Crystals that contain nickel: calculated formation energy, mean nearest-neighbour distance and density

The table below lists the formation energy, mean nearest-neighbour distance and density of 14 crystals that contain nickel, all calculated with PBEsol in VASP.

| crystal | structure | formation energy (eV/atom) | mean nearest-neighbour distance (Å) | density (g/cm³) |
|---|---|---|---|---|
| V2Ni2N | P4/mmm | -0.470 | 2.031 | 7.193 |
| Fe2CoNi2 | P4/m | -0.032 | 2.455 | 8.943 |
| Ta3Ni | Cu3Au type | 0.088 | 2.829 | 15.598 |
| In2NiCu | P2/m | -0.142 | 2.601 | 8.426 |
| TaVNi4 | Pmmn | -0.277 | 2.468 | 10.774 |
| Al3Ni2Cu | Pm | -0.263 | 2.453 | 5.749 |
| ZrNi | CsCl type | -0.366 | 2.742 | 7.841 |
| La2GaNi8Cu | P-6m2 | -0.338 | 2.495 | 8.601 |
| NiIr5Si3Ge3 | Imm2 | -0.250 | 2.376 | 12.669 |
| CoNi3Cu2Sn2 | Pm | -0.095 | 2.551 | 9.752 |
| In4Ni3Cu2Ag2Pd5 | Cm | -0.223 | 2.664 | 10.538 |
| ZrNi2IrSi4 | Pm | -0.611 | 2.362 | 7.641 |
| Al2CoNi4Si3 | Amm2 | -0.570 | 2.394 | 6.489 |
| Li4Co3NiO8 | R-3m | -1.534 | 1.953 | 5.089 |

The formation energy and the density broadly rise together: a higher formation energy usually comes with a higher density. Fe2CoNi2 and NiIr5Si3Ge3 run against this tendency. Although the formation energy of Fe2CoNi2 is higher, -0.032 eV/atom as against -0.250 eV/atom, its density (8.943 g/cm³) is lower than that of NiIr5Si3Ge3 (12.669 g/cm³). Ta3Ni stands out with the highest density, 15.598 g/cm³, whereas the lowest value, 5.089 g/cm³, is found for Li4Co3NiO8.

These calculations do not establish that all the crystals can be made, and some of them exist only on paper.